Maximum gap near the Fermi level and maximum atomic spin moment calculated for point defects in crystals that contain zirconium

This memo collects calculated maximum gap near the Fermi level and maximum atomic spin moment for 8 point defects in crystals that contain zirconium. The calculations were run with PBEsol in CP2K 2026.2. The calculations were performed on crystal structures previously relaxed with PBE.

```
crystal	crystal structure	defect	max. gap near the Fermi level (eV)	max. spin moment of an atom (μB)
Li2ZrTeO6	R3	Nb-doped, cell of 40 atoms	2.5	0.163
ZrP2O7	Pa-3	Cl-doped, cell of 40 atoms	2.8	0.531
ZrTi3O8	C222	V-doped, cell of 36 atoms	1.9	1.029
Ba2ZrTiO6	Fm-3m	8.33% N	1.1	0.800
CsRbZrCl6	F-43m	Rb vacancy, cell of 35 atoms	3.6	0.044
ZrO2	C2/m	25% Y	4.1	0.306
ZrHf2TiO8	Cmm2	Li interstitial, cell of 25 atoms	2.7	0.508
ZrHfO4	Pban	Bi-doped, cell of 24 atoms	3.2	0.153
```

The maximum atomic spin moment and the maximum gap near the Fermi level mostly move in opposite directions. A crystal with a larger maximum atomic spin moment usually has a smaller maximum gap near the Fermi level. Comparing Cl-doped ZrP2O7 with Nb-doped Li2ZrTeO6 shows an exception. The maximum atomic spin moment of Cl-doped ZrP2O7 is larger (0.531 μB against 0.163 μB), while its maximum gap near the Fermi level is larger (2.8 eV against 2.5 eV). Taking the 3 crystals that contain titanium as one group, their mean maximum atomic spin moment is 0.779 μB. The remaining crystals have a mean of 0.239 μB. At the upper end of the maximum atomic spin moment values is V-doped ZrTi3O8, with 1.029 μB. At the lower end is the Rb vacancy in CsRbZrCl6, with 0.044 μB.